For 11 crystals that contain palladium, the mean nearest-neighbour distance and longitudinal speed of sound come from calculations with PET-MAD-S 1.6 in UPET. The table collects them.

```
crystal        structure  mean nearest-neighbour distance (Å)  longitudinal speed of sound (km/s)
YPdBi       half-Heusler                                2.894                               3.859
AuPdSn6Bi2            P2                                2.848                               2.859
AuPdSn8             C222                                2.820                               3.089
ScPd3         Cu3Au type                                2.810                               4.751
NaPd2           P6_3/mmc                                2.796                               4.239
InAuPd2            P-3m1                                2.757                               3.650
Pd2Bi2TeSe          P2_1                                2.727                               3.419
Ti3Pd2            I4/mmm                                2.663                               5.107
Al5Pd             I4/mcm                                2.596                               6.396
SrPd2AsP            I4mm                                2.594                               4.355
Cu2PdO4           I4_1/a                                1.875                               5.545
```

Crystals with a higher longitudinal speed of sound mostly have a smaller mean nearest-neighbour distance. Compare ScPd3 with Pd2Bi2TeSe. The longitudinal speed of sound is 4.751 km/s for ScPd3 and 3.419 km/s for Pd2Bi2TeSe. The mean nearest-neighbour distance is 2.810 Å for ScPd3 and 2.727 Å for Pd2Bi2TeSe, so it is larger for the crystal with the higher longitudinal speed of sound. YPdBi and AuPdSn8 also break the trend. YPdBi has the higher longitudinal speed of sound (3.859 km/s against 3.089 km/s), but its mean nearest-neighbour distance is larger (2.894 Å against 2.820 Å). At the top of the range in mean nearest-neighbour distance is YPdBi, with 2.894 Å. At the bottom is Cu2PdO4, with 1.875 Å.